Calculated mean nearest-neighbour distance and transverse speed of sound for 10 crystals that contain aluminium follow. Method: PET-MAD-S 1.6, program: UPET.

```
crystal,structure,mean nearest-neighbour distance (Å),transverse speed of sound (km/s)
Al2InN3,Immm,2.039,4.91
V2Al,I4/mmm,2.557,3.69
Al2Ga3As3N2,Imm2,2.100,3.43
AlIrMo6,P-4m2,2.533,3.16
ZrAlAg,Imma,2.811,3.11
Al5PtW2,P4/mmm,2.725,2.92
Al3Ga3Sb5As,P3m1,2.609,2.54
AlAs,NiAs type,2.631,2.49
AlIn2Sb3,I-4m2,2.756,2.08
AlIn3Sb3As,R3m,2.639,2.05
```

Transverse speed of sound and mean nearest-neighbour distance tend to move in opposite directions: where transverse speed of sound is higher, mean nearest-neighbour distance is usually smaller. ZrAlAg and AlAs go against this tendency. ZrAlAg has the higher transverse speed of sound (3.11 km/s against 2.49 km/s), yet its mean nearest-neighbour distance is larger: 2.811 Å against 2.631 Å. The 3 crystals that contain antimony have a mean transverse speed of sound of 2.22 km/s. The others average 3.39 km/s. The highest transverse speed of sound in the table belongs to Al2InN3 (4.91 km/s), the lowest to AlIn3Sb3As (2.05 km/s). These calculations do not show whether every one of these crystals can be made. Some exist only on paper.